This table holds calculated change in volume per atom, distance to the site's neighbours and substitution energy for 14 germanium-doped crystals. The method was PET-MAD-S 1.6, and the program was UPET 0.3.1.

\begin{tabular}{lrrrrr}
\hline
crystal & crystal structure & defect & change in volume (\%) & mean distance to neighbours (Å) & substitution energy (eV) \\
\hline
Ni2CuSn & Amm2 & Ge-doped, cell of 32 atoms & -1.5 & 2.571 & -0.125 \\
Cu3AsS4 & P-43m & Ge-doped, cell of 32 atoms & -0.4 & 2.265 & -1.245 \\
SrPtAs & P6\_3/mmc & Ge-doped, cell of 24 atoms & 0.3 & 2.430 & 0.538 \\
InN & zinc blende & Ge-doped, cell of 32 atoms & -2.3 & 1.909 & -0.697 \\
AlP & NiAs type & Ge-doped, cell of 48 atoms & 0.7 & 2.619 & 1.634 \\
InPt5P & P4/mmm & Ge-doped, cell of 28 atoms & 1.0 & 2.504 & 0.338 \\
Au5Sb & R32 & Ge-doped, cell of 24 atoms & -1.7 & 2.919 & 0.055 \\
In2Pt & antifluorite & Ge-doped, cell of 24 atoms & -1.0 & 2.640 & 0.523 \\
In2SbAs & P4mm & Ge-doped, cell of 32 atoms & 0.1 & 2.493 & 0.550 \\
Ti2CN & P4/mmm & Ge-doped, cell of 32 atoms & 3.8 & 2.332 & 3.933 \\
GaMo3 & Pm-3n & Ge-doped, cell of 32 atoms & -0.1 & 2.767 & 0.214 \\
LaPt3Si & P4mm & Ge-doped, cell of 30 atoms & 0.6 & 2.438 & 0.800 \\
SrSi2 & P4\_132 & Ge-doped, cell of 24 atoms & 0.6 & 2.455 & -0.089 \\
NiPtAs4 & P2\_1/c & Ge-doped, cell of 24 atoms & -0.1 & 2.466 & 0.411 \\
\hline
\end{tabular}

The substitution energy is highest for Ge-doped Ti2CN and lowest for Ge-doped Cu3AsS4. The two values are 3.933 eV and -1.245 eV. In most cases, where the change in volume per atom is larger, the substitution energy is higher. The trend fails for Ge-doped SrSi2 against Ge-doped In2Pt. Change in volume per atom: 0.6 % and -1.0 %. Substitution energy: -0.089 eV and 0.523 eV. The substitution energy of Ge-doped SrSi2 is lower despite the larger change in volume per atom. Likewise, Ge-doped InPt5P does not follow the tendency when set against Ge-doped In2SbAs. Its change in volume per atom is 1.0 %, while Ge-doped In2SbAs has 0.1 %. So Ge-doped InPt5P has the larger change in volume per atom. Its substitution energy of 0.338 eV is still lower than the 0.550 eV of Ge-doped In2SbAs. All defects are taken as neutral. Defect energies refer to exchange of atoms with the pure elements.